# Computed maximum atomic spin moments of crystals that contain vanadium

Below you will find maximum atomic spin moments of 14 crystals that contain vanadium. The numbers come from r2SCAN calculations run in VASP 6.6.1. The geometries were taken as relaxed with PBE+U, a different method from the one used for these results. Keep in mind that the mean atomic mass is taken from the formula rather than calculated.

| crystal | structure | max. spin moment of an atom (μB) | mean atomic mass (u) |
|---|---|---|---|
| VCr3O6 | R3 | 2.87 | 30.29 |
| La3V2Sb3O14 | P1 | 2.61 | 50.36 |
| VNiO3F2 | Cmcm | 1.85 | 27.95 |
| Nb2VTlO8 | C2/c | 1.76 | 47.43 |
| Mg2VP2O9 | I4cm | 1.09 | 21.82 |
| VCdAg2F8 | I-4 | 1.08 | 44.26 |
| RbV2SbO7 | P2/c | 1.04 | 38.28 |
| Ca2V3O8 | C2/m | 1.03 | 27.77 |
| LiLaV3O8 | P3 | 1.01 | 32.82 |
| YVAgO4 | P4/nmm | 0.29 | 44.53 |
| CaHfV2O8 | I-4m2 | 0.00 | 37.37 |
| V2Ag6O7 | P2/c | 0.00 | 57.41 |
| Cs2NaVO4 | P2_1/m | 0.00 | 50.47 |
| SrLiVO4 | Cmcm | 0.00 | 29.93 |

Knowing the mean atomic mass of a crystal here tells you little about its maximum atomic spin moment. Close mean atomic mass values do not guarantee close maximum atomic spin moment values. VCr3O6 and SrLiVO4 sit at 30.29 u and 29.93 u for mean atomic mass, but at 2.87 μB and 0.00 μB for maximum atomic spin moment.